# Computed effective electron mass and band gap across crystals of space group P-1 that contain oxygen

For this table we calculated the effective electron mass and band gap of 13 crystals of space group P-1 that contain oxygen, using PBE as implemented in Quantum ESPRESSO. Keep in mind that the mean atomic mass comes from the chemical formula, not from the calculations.

| crystal | electron mass (mₑ) | band gap (eV) | mean atomic mass (u) |
|---|---|---|---|
| Bi3AsO7 | 0.96 | 2.057 | 74.0 |
| VBi2SbO8 | 0.51 | 1.137 | 59.9 |
| Rb4SnO4 | 0.40 | 2.190 | 58.3 |
| Hg2B2O5 | 0.94 | 2.595 | 55.9 |
| Ag2CO3 | 0.79 | 1.089 | 46.0 |
| NaLiSc4Au2O8 | 0.86 | 2.574 | 45.7 |
| Cs2Li2SiO4 | 0.47 | 3.816 | 41.3 |
| Cd2B2O5 | 0.43 | 2.454 | 36.3 |
| Li3InMo2As2O14 | 3.26 | 2.856 | 31.9 |
| Li3GaMo2As2O14 | 2.57 | 2.855 | 29.8 |
| Li3AlMo2As2O14 | 2.47 | 2.821 | 27.9 |
| MgZnH4Se2O10 | 0.53 | 3.101 | 22.9 |
| LiZnP2HO7 | 0.53 | 4.577 | 20.6 |

The band gap spans from 1.089 eV for Ag2CO3 up to 4.577 eV for LiZnP2HO7. The band gap mostly runs against the mean atomic mass: when the mean atomic mass is higher, the band gap is usually smaller.

One exception is Cs2Li2SiO4. Its mean atomic mass is higher than that of Li3AlMo2As2O14 (41.3 u against 27.9 u), yet its band gap is larger (3.816 eV against 2.821 eV). The same happens with Bi3AsO7 and Ag2CO3. Although Bi3AsO7 has a higher mean atomic mass than Ag2CO3 (74.0 u versus 46.0 u), its band gap of 2.057 eV is larger than that of Ag2CO3, which is 1.089 eV. With a mean atomic mass of 46.0 u for Ag2CO3 and 45.7 u for NaLiSc4Au2O8, the two are almost equal in mean atomic mass. Their band gap values, 1.089 eV and 2.574 eV, are not.